Using r2SCAN+rVV10 in the unnamed code, we calculated the band gap and volume per atom of 7 crystals of space group I4mm, and the results are listed below. Unlike the other columns, the mean atomic mass comes straight from the formula rather than from the calculations.

```json
[
  {"crystal": "SrIrGe3", "band gap (eV)": 0.00, "volume per atom (Å³)": 20.02, "mean atomic mass (u)": 99.55},
  {"crystal": "SrNiGe3", "band gap (eV)": 0.00, "volume per atom (Å³)": 18.76, "mean atomic mass (u)": 72.84},
  {"crystal": "Sn3PbO4", "band gap (eV)": 0.34, "volume per atom (Å³)": 17.87, "mean atomic mass (u)": 78.42},
  {"crystal": "ZrTiGe2O6", "band gap (eV)": 1.80, "volume per atom (Å³)": 13.18, "mean atomic mass (u)": 38.03},
  {"crystal": "BaTa2Al2Pb3O12", "band gap (eV)": 2.01, "volume per atom (Å³)": 12.28, "mean atomic mass (u)": 68.34},
  {"crystal": "SrPb3O4", "band gap (eV)": 2.23, "volume per atom (Å³)": 19.16, "mean atomic mass (u)": 96.65},
  {"crystal": "Sr3PbO4", "band gap (eV)": 2.62, "volume per atom (Å³)": 16.89, "mean atomic mass (u)": 66.76}
]
```

In most cases, the crystals with a larger volume per atom also show a higher mean atomic mass. Exceptions exist. For SrNiGe3, the volume per atom is 18.76 Å³ and the mean atomic mass 72.84 u, for Sn3PbO4 they are 17.87 Å³ and 78.42 u, so the volume per atom of SrNiGe3 is larger while its mean atomic mass is lower.